Minimum direct gap, ionisation energy and electron affinity for a set of films with (010) faces

rSCAN calculations in VASP 6.6.1 give the minimum direct gap, ionisation energy and electron affinity of the 11 films with (010) faces listed here. These calculations use structures previously relaxed with PBE.

\begin{tabular}{lrrrrr}
\hline
crystal & crystal structure & film & minimum direct gap (eV) & ionisation energy (eV) & electron affinity (eV) \\
\hline
TiSiO4(010) & Cmmm & 12.7 Å & 1.42 & 8.103 & 6.680 \\
HfO2(010) & Pca2\_1 & 10.1 Å & 4.01 & 7.461 & 3.517 \\
ZrHfO4(010) & – & 10 Å, O at the surface & 3.84 & 7.436 & 3.664 \\
ZrHfSeO3(010) & – & 10 Å, Se at the surface & 2.48 & 6.829 & 4.628 \\
Si2GeN4(010) & P2\_1/m & 7.5 Å & 1.20 & 6.115 & 4.915 \\
AlGa2P2N(010) & Cm & 7.3 Å & 2.13 & 5.843 & 3.800 \\
Y2O3(010) & Pbcn & 11.6 Å & 3.36 & 5.675 & 2.367 \\
Sb2Te2Se(010) & Pm & 10.5 Å & 0.35 & 5.050 & 4.696 \\
GeSnTeS(010) & Cm & 8.4 Å & 1.17 & 4.971 & 3.977 \\
Pb5SeS4(010) & C2/m & 6.4 Å & 0.47 & 4.618 & 4.316 \\
Si3Ge(010) & Imm2 & 19.3 Å, H-capped & 0.82 & 4.603 & 3.956 \\
\hline
\end{tabular}

At 4.01 eV, the minimum direct gap of HfO2(010) is the largest in the table. At 0.35 eV, that of Sb2Te2Se(010) is the smallest. In most cases, the crystals with the larger minimum direct gap also have the higher ionisation energy. Compare Y2O3(010) with TiSiO4(010): minimum direct gap 3.36 eV against 1.42 eV, ionisation energy 5.675 eV against 8.103 eV. The minimum direct gap of Y2O3(010) is larger, and still its ionisation energy is lower. The mean minimum direct gap is 3.44 eV among the 3 crystals that contain hafnium and 1.36 eV among the rest.